The mean nearest-neighbour distance and surface energy of 13 films that contain lithium were calculated with PET-OMAD-S in UPET 0.3.1, and the results are collected in the following table.

\begin{tabular}{lrrrr}
\hline
crystal & crystal structure & film & mean nearest-neighbour distance (Å) & surface energy (J/m²) \\
\hline
LiI(110) & rock salt & 17.0 Å & 2.8346 & 0.22 \\
LiCd(001) & Fd-3m & 11.3 Å & 2.8249 & 0.80 \\
LiAuSn(10-10) & P6\_3/mmc & 8.2 Å & 2.7710 & 1.05 \\
Li2AgSn(110) & F-43m & 7.0 Å & 2.6944 & 0.71 \\
LiZnSb(11-20) & P6\_3mc & 6.5 Å & 2.6597 & 0.51 \\
Li2MgZnAg4(10-10) & R-3m & 6.6 Å & 2.6268 & 1.00 \\
LiGa2Ir(110) & Heusler & 4.3 Å & 2.5521 & 1.00 \\
LiBr(10-10) & wurtzite & 14.3 Å & 2.4694 & 0.18 \\
LiGaS2(10-10) & P-3m1 & 15.3 Å & 2.4508 & 0.45 \\
KLiZnS2(100) & I-4m2 & 3.9 Å & 2.4120 & 0.38 \\
Li3AuS2(010) & Ibam & 16.9 Å & 2.3729 & 0.59 \\
LiMoC2(11-20) & R-3m & 7.7 Å & 1.9364 & 1.04 \\
Li2O(001) & Pnma & 11.7 Å & 1.9002 & 0.64 \\
\hline
\end{tabular}

A comparison of the surface energy and mean nearest-neighbour distance columns reveals no consistent trend. LiAuSn(10-10) and LiMoC2(11-20) have nearly the same surface energy (1.05 J/m² and 1.04 J/m²) but clearly different mean nearest-neighbour distances (2.7710 Å and 1.9364 Å).